Minimum optical phonon frequency and transverse speed of sound of crystals of space group Imm2

Here we have calculated the minimum optical phonon frequency and transverse speed of sound for 16 crystals of space group Imm2, using Stillinger-Weber as the method and LAMMPS 22 Jul 2025 as the program, and collected the results in a table.

| crystal | min. optical phonon at Γ (cm⁻¹) | transverse speed of sound (km/s) |
|---|---|---|
| Cd5Hg2Te6Se | 29.87 | 1.72 |
| ZnCd2Hg2Te5 | 32.05 | 1.61 |
| CdHg4Te5 | 33.14 | 1.42 |
| Zn4HgTe5 | 40.29 | 1.75 |
| CdHg4Se5 | 41.01 | 1.64 |
| ZnCd2Hg2S5 | 44.24 | 2.21 |
| Hg3TeSeS | 49.52 | 1.45 |
| Zn3Cd2TeSe4 | 49.53 | 2.25 |
| CdHg4S5 | 50.07 | 1.95 |
| Cd2HgTe2Se | 54.88 | 1.74 |
| Zn5TeSe3S | 56.62 | 2.48 |
| CdHg2Se2S | 59.28 | 1.85 |
| Zn5Te2Se3 | 62.65 | 2.42 |
| Cd5Se4S | 63.74 | 2.43 |
| ZnCd4Se2S3 | 67.64 | 2.59 |
| CdHg2S3 | 70.37 | 2.09 |

As a rule of thumb for this table, a higher transverse speed of sound mostly comes with a higher minimum optical phonon frequency, even if not every pair of crystals follows it. Not every pair follows the trend, however. Zn5TeSe3S has a higher transverse speed of sound than CdHg2S3, with 2.48 km/s compared with 2.09 km/s, but its minimum optical phonon frequency of 56.62 cm⁻¹ is lower than the 70.37 cm⁻¹ of CdHg2S3. Another case worth looking at is ZnCd2Hg2S5, whose transverse speed of sound of 2.21 km/s is higher than the 1.74 km/s of Cd2HgTe2Se, while its minimum optical phonon frequency of 44.24 cm⁻¹ is nevertheless lower than the 54.88 cm⁻¹ we find for Cd2HgTe2Se. Going down a group of the periodic table, the transverse speed of sound drops steadily in the series CdHg4S5 1.95 km/s, CdHg4Se5 1.64 km/s, CdHg4Te5 1.42 km/s. Looking only at the transverse speed of sound, we could hardly tell Cd5Hg2Te6Se (1.72 km/s) from Cd2HgTe2Se (1.74 km/s). Their minimum optical phonon frequency, on the other hand, is clearly different, with 29.87 cm⁻¹ and 54.88 cm⁻¹.